## Films that contain hafnium: density of states near the Fermi level, work function and surface energy

The table lists density of states near the Fermi level, work function and surface energy for 11 films that contain hafnium, calculated with r2SCAN in the unnamed code.

| crystal | crystal structure | film | DOS within 0.2 eV of the Fermi level (states/eV per atom) | work function (eV) | surface energy (J/m²) |
|---|---|---|---|---|---|
| ZrHfC2(11-20) | P-6m2 | 6.7 Å | 0.5 | 3.6 | 3.3 |
| HfTiSi4(110) | F222 | 4.3 Å | 0.4 | 3.6 | 1.9 |
| HfC(110) | rock salt | 6.6 Å | 0.2 | 3.2 | 3.7 |
| HfNi2Si2(100) | I4/mmm | 7.4 Å | 0.8 | 4.7 | 2.4 |
| HfVN2(11-20) | P-6m2 | 8.9 Å | 0.5 | 3.9 | 2.2 |
| Hf4BiAsP2(11-20) | P-6m2 | 9.3 Å | 0.4 | 4.0 | 1.6 |
| HfRh3(111) | Cu3Au type | 9.0 Å | 0.9 | 4.6 | 2.3 |
| HfMoCN(11-20) | P3m1 | 5.9 Å | 0.6 | 4.0 | 2.7 |
| ScHfCu2(110) | P4/mmm | 9.0 Å | 0.8 | 3.9 | 1.6 |
| HfTiNbN3(010) | Imm2 | 8.7 Å | 0.4 | 2.7 | 1.6 |
| HfCo2Si2(100) | I4/mmm | 7.4 Å | 0.8 | 4.6 | 2.8 |

The work function and the surface energy do not follow each other in any clear way here. For the remaining entries the mean surface energy is 2.0 J/m², against 3.2 J/m² for the 3 that contain carbon.